### Calculated volume per atom, maximum zone-centre phonon frequency without LO shift, minimum optical phonon frequency and shear modulus, crystals of space group Pmmm

Calculations with MEAM in LAMMPS gave the volume per atom, maximum zone-centre phonon frequency without LO shift, minimum optical phonon frequency and shear modulus of 12 crystals of space group Pmmm, which are listed in the table.

\begin{tabular}{lrrrr}
\hline
crystal & volume per atom (Å³) & max. phonon at Γ, no LO shift (cm⁻¹) & min. optical phonon at Γ (cm⁻¹) & shear modulus (GPa) \\
\hline
Mn3Co2Ni7 & 11.3 & 308.4 & 96.2 & 72.9 \\
Fe6Co5Ni & 11.6 & 302.4 & 98.9 & 74.7 \\
MnFe2Co2Ni7 & 11.3 & 301.4 & 101.1 & 85.2 \\
FePd3 & 14.3 & 196.2 & 101.9 & 45.6 \\
Fe3CoNi8 & 11.2 & 304.7 & 104.0 & 92.8 \\
CoCu3 & 11.8 & 236.9 & 115.6 & 58.5 \\
MnFeNi2 & 11.6 & 269.8 & 125.1 & 69.3 \\
MnCo3 & 11.2 & 245.8 & 131.7 & 72.6 \\
Co3Pd & 12.2 & 321.5 & 132.2 & 111.0 \\
MnCoNi2 & 11.3 & 291.6 & 135.2 & 72.2 \\
Ni3Pd & 12.1 & 284.7 & 136.5 & 75.4 \\
Fe2CoNi5 & 11.2 & 304.5 & 148.5 & 91.9 \\
\hline
\end{tabular}

A higher maximum zone-centre phonon frequency without LO shift tended to go with a higher shear modulus in this table. Mn3Co2Ni7 and MnFe2Co2Ni7 did not fit this. The maximum zone-centre phonon frequency without LO shift of Mn3Co2Ni7 was higher (308.4 cm⁻¹ against 301.4 cm⁻¹), but its shear modulus, 72.9 GPa, was lower than the 85.2 GPa of MnFe2Co2Ni7. The maximum zone-centre phonon frequency without LO shift was highest for Co3Pd and lowest for FePd3, with values of 321.5 cm⁻¹ and 196.2 cm⁻¹.